Point defects in crystals that contain manganese compared by maximum atomic spin moment and density of states near the Fermi level

Below are maximum atomic spin moment and density of states near the Fermi level for 14 point defects in crystals that contain manganese. All values come from PBE calculations run in SIESTA. All structures were taken from an earlier relaxation with PBEsol.

| crystal | crystal structure | defect | max. spin moment of an atom (μB) | DOS within 0.4 eV of the Fermi level (states/eV per atom) |
|---|---|---|---|---|
| LiMg6MnO8 | P4/mmm | H-doped, cell of 32 atoms | 4.0 | 0.073 |
| MnGa | P4/mmm | 6.25% Mo, +1.5% biaxial strain in the (001) plane | 2.6 | 0.537 |
| CsMn2P2 | I4/mmm | Ba-doped, cell of 25 atoms | 1.9 | 0.663 |
| Mn2AlB2 | Cmmm | Mo-doped, cell of 25 atoms | 0.6 | 0.558 |
| MnGa4 | Im-3m | Ga-on-Mn antisite, cell of 30 atoms | 1.1 | 0.400 |
| Ca2MnFeSi2 | P-4m2 | Ni-doped, cell of 24 atoms | 2.2 | 0.652 |
| Ba2MnFeO6 | P4/mmm | 4.17% F | 3.0 | 0.293 |
| MnCoNi3Pt3 | P4mm | 8.33% Fe | 3.5 | 1.100 |
| Mn2Pt2SnSb | R3m | 12.5% Cr | 3.9 | 0.443 |
| MnS | rock salt | 25% Cr | 4.1 | 0.568 |
| MnNi9Pt2 | Cmmm | Ag-doped, cell of 24 atoms | 3.3 | 1.275 |
| MnFeCo2Ni4 | Pmm2 | 25% Cu | 3.2 | 0.899 |
| MnFeCo3Ni3 | P4mm | 16.7% Ir | 2.7 | 1.083 |
| MnFe2Ni9 | P4/mmm | 11.1% Co | 3.2 | 0.788 |

Knowing the density of states near the Fermi level of a crystal in this table says little about its maximum atomic spin moment.